Computed elastic constant C11 and shear modulus of crystals of space group P4/m

The table lists elastic constant C11 and shear modulus for 8 crystals of space group P4/m, calculated at the PET-OMat-S level with UPET 0.3.1. Unlike the other columns, the mean atomic mass follows directly from the formula.

```
crystal    C11 (GPa)  shear modulus (GPa)  mean atomic mass (u)
Ta2In3           153                34.62                 141.3
Al5NiRh4         271                42.07                  60.5
CaTiB4C4         503               100.40                  17.9
MgZr11Si8        239                82.78                  62.6
Li2TaAsO6        275               111.37                  36.6
Li2VSbO6         247                98.73                  28.3
MgHf11Si8        264                91.79                 110.6
Li2TaPO6         327               129.87                  32.2
```

- Crystals with a higher elastic constant C11 mostly have a higher shear modulus as well, though not without exception.
- Al5NiRh4 and Li2VSbO6 go against this tendency: Al5NiRh4 has the higher elastic constant C11 (271 GPa against 247 GPa), yet its shear modulus is lower (42.07 GPa against 98.73 GPa).
- The elastic constant C11 barely separates Al5NiRh4 (271 GPa) from Li2TaAsO6 (275 GPa). The shear modulus does: 42.07 GPa against 111.37 GPa.
- Among these crystals, the highest elastic constant C11 belongs to CaTiB4C4 and the lowest elastic constant C11 to Ta2In3.